Below are 9 crystals that contain niobium with their formation energy and mean nearest-neighbour distance, all calculated with r2SCAN using the unnamed code.

| crystal | structure | formation energy (eV/atom) | mean nearest-neighbour distance (Å) |
|---|---|---|---|
| Zr3NbSi4 | Pmmm | -0.5049 | 2.68 |
| LiNbO3 | R3c | -2.7985 | 1.91 |
| Na2TaNbO6 | R3 | -2.8154 | 2.00 |
| TaNb | R-3m | 0.1051 | 2.83 |
| Nb4As3C | P3m1 | -0.5083 | 2.50 |
| HfNb2N3 | I4/mmm | -1.4117 | 2.18 |
| HfNbV2N4 | P-6m2 | -1.2969 | 2.12 |
| Nb4Sn3 | I4/mmm | -0.1491 | 2.93 |
| TaNbTe4Se4 | P2 | -0.4542 | 2.72 |

- Nb4Sn3 has the largest mean nearest-neighbour distance in the table, 2.93 Å. LiNbO3 has the smallest mean nearest-neighbour distance, 1.91 Å.
- Where the mean nearest-neighbour distance is larger, the formation energy tends to be higher as well.
- Compare Na2TaNbO6 and LiNbO3: Na2TaNbO6 has the larger mean nearest-neighbour distance (2.00 Å, 1.91 Å), but the lower formation energy (-2.8154 eV/atom, -2.7985 eV/atom).